Calculations with LDA, performed in GPAW 26.7.0, provide the band gap and effective hole mass of 8 crystals of space group Pmn2_1, which are shown in the table. Structural relaxation was done separately, with rev-vdW-DF2, before the properties were calculated. The mean atomic mass is derived from the composition given by the formula, not from any calculation.

| crystal | band gap (eV) | mean atomic mass (u) | hole mass (mₑ) |
|---|---|---|---|
| GePbPBr | 0.4 | 97.68 | 0.38 |
| Ge2IN | 0.7 | 71.54 | 0.42 |
| GeSnPCl | 0.9 | 64.44 | 0.49 |
| GeSnPI | 0.8 | 87.30 | 0.70 |
| W2TeSe3 | 0.8 | 122.03 | 1.03 |
| SiSnS2F2 | 1.1 | 41.49 | 1.16 |
| SiPbS2F2 | 1.5 | 56.23 | 1.35 |
| WMoO6 | 1.2 | 46.97 | 1.78 |

In general, the band gap is larger where the effective hole mass is larger, with some exceptions. Not every pair follows this rule. With 1.03 mₑ against 0.49 mₑ, W2TeSe3 has a larger effective hole mass than GeSnPCl, but its band gap is smaller: 0.8 eV compared with 0.9 eV. The largest effective hole mass in the table belongs to WMoO6 (1.78 mₑ), while GePbPBr has the smallest (0.38 mₑ).